Below are 8 crystals of space group R-3m that contain gallium with their band gaps, calculated with HSE06 using VASP 6.6.1. The crystal structures were relaxed beforehand with r2SCAN. Unlike the other columns, the mean atomic mass needs no calculation. The formula gives it.

```
crystal	band gap (eV)	mean atomic mass (u)
TaGaO2	0.0	71
Ga	0.0	70
GaIn3N4	1.3	59
GaAgO2	2.0	52
GaP	1.4	50
NbGaO2	0.0	49
Sc2GaIn2N5	2.8	46
VGaO2	0.0	38
```

The band gap does not follow the mean atomic mass in any clear way.